### Comparing density of states near the Fermi level and surface energy among films with (11-20) faces that contain palladium

In this example we consider 13 films with (11-20) faces that contain palladium. For each of them the density of states near the Fermi level and surface energy were calculated at the PBEsol level using Quantum ESPRESSO, and the results are collected in the following table.

| crystal | crystal structure | film | DOS within 0.2 eV of the Fermi level (states/eV per atom) | surface energy (J/m²) |
|---|---|---|---|---|
| NiPdSi(11-20) | P3m1 | 7.9 Å | 0.587 | 1.59 |
| PdRuSi4(11-20) | R-3m | 8.0 Å | 0.561 | 1.40 |
| FePd(11-20) | R-3m | 9.3 Å | 0.867 | 2.03 |
| PdPt(11-20) | R-3m | 6.9 Å | 1.813 | 2.18 |
| CoPd(11-20) | R-3m | 9.2 Å | 1.267 | 2.09 |
| NiPd(11-20) | WC type | 6.6 Å | 1.629 | 1.97 |
| PdPtSnSb(11-20) | P3m1 | 8.2 Å | 0.564 | 1.09 |
| AuPd(11-20) | R-3m | 4.2 Å | 1.133 | 1.70 |
| PdPtTe2(11-20) | R3m | 6.0 Å | 0.521 | 0.61 |
| PdS(11-20) | NiAs type | 5.4 Å | 0.587 | 0.62 |
| Ni2Pd(11-20) | CdI2 type | 6.5 Å | 1.766 | 2.17 |
| NiPdSi4(11-20) | R-3m | 5.9 Å | 0.467 | 1.28 |
| NiPd2IrSi2(11-20) | P3m1 | 5.9 Å | 0.502 | 1.97 |

- The surface energy ranges from 0.61 J/m² for PdPtTe2(11-20) to 2.18 J/m² for PdPt(11-20).
- There is a general tendency for the surface energy to be higher where the density of states near the Fermi level is higher.
- The tendency does not hold for every pair. Compare PdS(11-20) and NiPd2IrSi2(11-20): PdS(11-20) has the higher density of states near the Fermi level (0.587 states/eV per atom against 0.502 states/eV per atom), while its surface energy is lower (0.62 J/m² against 1.97 J/m²).